For 7 crystals that contain lead, the band gaps were computed with PBE+rVV10L+U using VASP 6.6.1, and the results are collected in the following table. The geometries were taken from an earlier relaxation with PBE. Unlike the other columns, the mean atomic mass is obtained directly from the composition.

| crystal | structure | mean atomic mass (u) | band gap (eV) |
|---|---|---|---|
| CrTl2Pb2O6 | I4/mmm | 88.3 | 0.00 |
| Tl2FePb2O6 | I4/mmm | 88.6 | 0.00 |
| Tl2CuPb2O6 | I4/mmm | 89.3 | 0.00 |
| TiSnPb2O6 | P4/mmm | 67.7 | 2.24 |
| ZrTiPb2O6 | P4/mmm | 64.9 | 2.26 |
| HfTiPb2O6 | P4/mmm | 73.7 | 2.29 |
| SrZrTiPbO6 | F-43m | 53.0 | 2.87 |

The 4 crystals that contain titanium have a mean band gap of 2.42 eV, against 0.00 eV for the rest. When the crystals are compared in pairs, the one with the larger band gap usually has the lower mean atomic mass. This does not hold for HfTiPb2O6 compared with TiSnPb2O6. With a larger band gap, 2.29 eV versus 2.24 eV, HfTiPb2O6 nonetheless has a higher mean atomic mass, 73.7 u versus 67.7 u.